The table below lists surface energy, ionisation energy, band gap and electron affinity for 12 films that contain germanium, all calculated at the PBE level with GPAW with local orbitals.

| crystal | crystal structure | film | surface energy (J/m²) | ionisation energy (eV) | band gap (eV) | electron affinity (eV) |
|---|---|---|---|---|---|---|
| Mg4SiGe(11-20) | R-3m | 9.0 Å | 0.771 | 3.77 | 0.37 | 3.396 |
| GeSnTeS(11-20) | R3m | 4.2 Å | 0.207 | 4.69 | 1.09 | 3.605 |
| GeSnN2(010) | Ima2 | 11.7 Å | 1.051 | 4.38 | 0.57 | 3.803 |
| GeTe(11-20) | R3m | 8.5 Å | 0.281 | 4.65 | 0.78 | 3.868 |
| Ge3TeSeS(010) | Cm | 6.0 Å | 0.359 | 4.92 | 0.77 | 4.150 |
| GeSe2(110) | I-42d | 8.5 Å | 0.498 | 5.72 | 1.43 | 4.288 |
| SiGe2Sn3C6(010) | Cm | 10.2 Å | 1.888 | 4.89 | 0.52 | 4.372 |
| Ge2N2O(010) | Cmc2_1 | 11.7 Å | 1.430 | 6.48 | 1.79 | 4.688 |
| SiGeO4(110) | I4_1md | 8.7 Å | 0.943 | 8.18 | 2.65 | 5.533 |
| GeO2(001) | P4_12_12 | 7.3 Å | 1.422 | 7.80 | 2.23 | 5.575 |
| Ge3N4(0001) | P6_3/m | 4.7 Å | 1.969 | 5.98 | 0.32 | 5.662 |
| GeSnO4(010) | P2_1/c | 4.7 Å | 0.957 | 7.94 | 1.94 | 6.001 |

With some exceptions, the crystals whose ionisation energy is higher also show a larger band gap. For Ge3N4(0001) and GeTe(11-20), things go the other way: Ge3N4(0001) leads in ionisation energy with 5.98 eV against 4.65 eV, but its band gap is smaller, at 0.32 eV compared with 0.78 eV. At 2.65 eV, the band gap of SiGeO4(110) is the largest in the set, while Ge3N4(0001) comes lowest with 0.32 eV.